In this exercise we work with 15 films with (100) faces, whose ionisation energy and minimum direct gap were computed at the RPBE level in VASP. These values were computed on structures relaxed beforehand with PBEsol.

```
crystal         crystal structure             film  ionisation energy (eV)  minimum direct gap (eV)
CdHgS2(100)                Pmn2_1            4.2 Å                     5.8                     1.97
TiO2(100)                P4_2/mnm            9.2 Å                     7.5                     2.42
SiGeSn(100)                  Ima2  8.2 Å, H-capped                     4.4                     1.00
HfO2(100)                  Pca2_1           10.4 Å                     7.0                     4.23
Sr2MgB2S6(100)               C2/m           14.5 Å                     4.4                     1.61
ZrSiO4(100)                 I-4m2            5.6 Å                     5.7                     3.34
Sr2HfTiO6(100)               I4/m           11.2 Å                     6.0                     3.08
Ga3Sb2As(100)                Imm2            8.4 Å                     4.6                     0.93
ZnCdF4(100)                  Cmmm           13.9 Å                     8.2                     2.75
NbGaO4(100)                  C2/m            6.0 Å                     7.4                     3.71
BaCa2As2(100)              Cmc2_1            9.3 Å                     2.9                     0.55
BaIF(100)                  P4/nmm           13.8 Å                     5.1                     3.62
Zn2HgSe3(100)                Imm2            8.2 Å                     5.5                     1.42
In2TeS(100)                Pmn2_1            8.4 Å                     5.3                     1.04
Nb2O5(100)                   Pmmn            9.5 Å                     6.1                     2.11
```

- Reading down the column, HfO2(100) has the largest minimum direct gap, 4.23 eV, and BaCa2As2(100) the smallest, 0.55 eV.
- If the rows are compared pairwise, the one with the higher ionisation energy usually also has the larger minimum direct gap.
- Against the tendency, Nb2O5(100) combines a higher ionisation energy than BaIF(100) (6.1 eV against 5.1 eV) with a minimum direct gap that is smaller (2.11 eV against 3.62 eV).
- We find a further exception in TiO2(100) and ZrSiO4(100). Although TiO2(100) has the higher ionisation energy of the two, 7.5 eV compared with 5.7 eV, its minimum direct gap (2.42 eV) is smaller than that of ZrSiO4(100) (3.34 eV).